Band gap and ionisation energy for films that contain fluorine

Below are the band gap and ionisation energy of 10 films that contain fluorine, as calculated using HSE06 in VASP 6.6.1. Before these calculations, all structures had been relaxed using r2SCAN.

```
crystal          crystal structure    film  band gap (eV)  ionisation energy (eV)
LaSeF(11-20)              P6_3/mmc   8.4 Å           3.01                     5.5
BaAlGeF(101)                P4/nmm   7.7 Å           0.36                     2.3
Cs2PtH3F3(110)                Fmm2  12.4 Å           3.89                     6.3
ScOF(010)                   P2_1/c  10.2 Å           3.51                     4.7
Li2SnF6(10-10)               P-31m   8.7 Å           7.90                    10.6
BaCdPF(100)                 P4/nmm  13.1 Å           1.81                     4.0
RbSrCO3F(11-20)              P-6m2  13.2 Å           5.13                     6.6
BaNiF4(010)                 Cmc2_1  14.4 Å           5.37                     8.1
Rb2NaCoF6(110)               Fm-3m   6.1 Å           3.98                     8.4
BeF2(10-11)                 P6_222   6.6 Å           9.02                    11.0
```

At the top of the range for ionisation energy is BeF2(10-11), with 11.0 eV. At the bottom is BaAlGeF(101), with 2.3 eV. There is a general tendency for the ionisation energy to be higher where the band gap is larger. This does not hold for every pair. ScOF(010) has the larger band gap (3.51 eV against 3.01 eV for LaSeF(11-20)), yet its ionisation energy is lower: 4.7 eV against 5.5 eV. The 3 crystals that contain barium have a mean ionisation energy of 4.8 eV, against 7.6 eV for the remainder.